Calculated density and longitudinal speed of sound for crystals that contain indium

The density and longitudinal speed of sound of 9 crystals that contain indium follow. They were calculated with SevenNet, using SevenNet-l3i5. The mean atomic mass is taken directly from the formula.

| crystal | structure | density (g/cm³) | mean atomic mass (u) | longitudinal speed of sound (km/s) |
|---|---|---|---|---|
| In4CO4 | Cmc2_1 | 5.160 | 59.48 | 4.45 |
| In3SbAsP | Pmm2 | 5.165 | 95.35 | 3.75 |
| GaInTeSe | P2/m | 6.001 | 97.78 | 3.05 |
| Y2Sc2InN5 | R3m | 5.719 | 45.26 | 7.39 |
| AlIn3N4 | P-43m | 6.099 | 53.43 | 6.04 |
| In6As4PN | Pmm2 | 5.447 | 86.13 | 3.94 |
| GaInCdSe4 | I-4 | 5.090 | 87.55 | 3.15 |
| Li3Mg2In2Ni | P-4m2 | 4.251 | 44.72 | 3.88 |
| Ti3InN4 | Pm-3m | 6.213 | 39.31 | 8.37 |

The mean atomic mass and the longitudinal speed of sound tend to move in opposite directions. A higher mean atomic mass usually comes with a lower longitudinal speed of sound. Compare In4CO4 and Li3Mg2In2Ni. The mean atomic mass of In4CO4 is higher: 59.48 u against 44.72 u. But its longitudinal speed of sound is higher: 4.45 km/s against 3.88 km/s. Y2Sc2InN5 and Li3Mg2In2Ni have nearly the same mean atomic mass: 45.26 u and 44.72 u. Their longitudinal speed of sound differs clearly: 7.39 km/s and 3.88 km/s. Crystals that contain nitrogen: 4 entries, mean longitudinal speed of sound 6.43 km/s. All others: mean longitudinal speed of sound 3.66 km/s. The highest longitudinal speed of sound belongs to Ti3InN4, at 8.37 km/s. The lowest longitudinal speed of sound belongs to GaInTeSe, at 3.05 km/s.